Density and volume per atom for a set of crystals with the fcc structure

The following table gives the calculated density and volume per atom for each of 14 crystals with the fcc structure. All values were obtained with PET-MAD-S 1.6 in UPET 0.3.1.

\begin{tabular}{lrr}
\hline
crystal & density (g/cm³) & volume per atom (Å³) \\
\hline
Li & 0.55 & 20.97 \\
K & 0.85 & 76.66 \\
Ca & 1.54 & 43.12 \\
Mg & 1.76 & 22.91 \\
Ga & 6.50 & 17.82 \\
In & 7.34 & 25.99 \\
Cd & 8.76 & 21.32 \\
Lu & 10.28 & 28.26 \\
Pb & 11.00 & 31.27 \\
Pd & 11.87 & 14.89 \\
Ta & 16.13 & 18.63 \\
W & 18.90 & 16.15 \\
Pt & 21.01 & 15.42 \\
Ir & 22.33 & 14.29 \\
\hline
\end{tabular}

Of the crystals in the table, K has the largest volume per atom, at 76.66 Å³, and Ir the smallest, at 14.29 Å³. A general tendency may be observed here: the larger the volume per atom, the lower, as a rule, the density.

One exception is Pb. Its volume per atom of 31.27 Å³ exceeds the 20.97 Å³ of Li, while its density, at 11.00 g/cm³, is higher than that of Li, at 0.55 g/cm³. Pb is the denser of the two, although it has the larger volume per atom. The reason is that its atoms are heavier on average, 207.20 u against 6.94 u for Li. Since density is the mean atomic mass divided by the volume per atom, this accounts fully for the difference.